Calculated lattice parameter a and formation energy of crystals of space group P6_3/mcm that contain boron

This exercise uses 9 crystals of space group P6_3/mcm that contain boron. Their lattice parameter a and formation energy come from calculations with PBE in VASP. Note the mean atomic mass column. It is taken from the formula, not from the calculations.

| crystal | a (Å) | mean atomic mass (u) | formation energy (eV/atom) |
|---|---|---|---|
| V5Hg3B | 8.169 | 96.37 | 0.22 |
| Er5Co3B | 8.057 | 113.77 | -0.03 |
| Zr5Ni3B | 7.975 | 71.45 | -0.35 |
| Mn5In3B | 7.850 | 70.00 | 0.19 |
| Zr5Co3B | 7.781 | 71.53 | -0.26 |
| V5Ge3B | 7.351 | 53.71 | -0.46 |
| V5Si3B | 7.210 | 38.86 | -0.64 |
| Mn5Ga3B | 7.180 | 54.96 | -0.12 |
| Cr5Si3B | 7.005 | 39.45 | -0.33 |

V5Hg3B has the largest lattice parameter a in the table, 8.169 Å. The smallest lattice parameter a belongs to Cr5Si3B, with 7.005 Å. Sort the crystals by lattice parameter a. The mean atomic mass then mostly grows as well. So a larger lattice parameter a tends to mean a higher mean atomic mass. Compare V5Hg3B and Er5Co3B. The lattice parameter a is larger for V5Hg3B, 8.169 Å against 8.057 Å. Still, the mean atomic mass of V5Hg3B is lower, 96.37 u against 113.77 u.